The following table summarises calculated defect formation energy and maximum shift of a host atom for 16 hydrogen interstitials, obtained with PBEsol in VASP 6.6.1.

| crystal | crystal structure | defect | defect formation energy (eV) | max. shift of a host atom (Å) |
|---|---|---|---|---|
| TiIrO4 | Cmmm | H interstitial, cell of 25 atoms | -0.50 | 0.24 |
| YSe | rock salt | H interstitial, cell of 33 atoms | -0.08 | 0.22 |
| IrO2 | rutile | H interstitial, cell of 25 atoms | 0.11 | 0.30 |
| K3TaNb2O9 | Amm2 | H interstitial, cell of 31 atoms | 0.44 | 0.24 |
| CrCuS2 | R3m | H interstitial, cell of 29 atoms | 0.74 | 0.36 |
| SnSb | rock salt | H interstitial, cell of 33 atoms | 0.83 | 0.26 |
| ZnCdW2O8 | P2 | H interstitial, cell of 25 atoms | 0.83 | 0.20 |
| Au | fcc | H interstitial, cell of 28 atoms | 0.84 | 0.09 |
| Si2GeSn | Pmm2 | H interstitial, cell of 25 atoms | 0.88 | 0.58 |
| Si7Sn | R3m | H interstitial, cell of 33 atoms | 1.11 | 0.35 |
| ScGaIn2N4 | P3m1 | H interstitial, cell of 33 atoms | 1.13 | 0.24 |
| BaSrNb2O6 | P4/mmm | H interstitial, cell of 31 atoms | 1.39 | 0.53 |
| MgS | P6_3mc | H interstitial, cell of 33 atoms | 2.03 | 0.04 |
| AlBiO3 | R3c | H interstitial, cell of 41 atoms | 2.06 | 0.19 |
| NaGaO2 | R-3m | H interstitial, cell of 29 atoms | 2.65 | 0.33 |
| BN | wurtzite | H interstitial, cell of 37 atoms | 5.26 | 0.40 |

The two ends of the range in defect formation energy are marked by the H interstitial in BN, with 5.26 eV, and by the H interstitial in TiIrO4, with -0.50 eV. No clear relation between the defect formation energy and the maximum shift of a host atom is apparent in this table.

The energies listed are for neutral defects, where atoms are exchanged with the pure elements.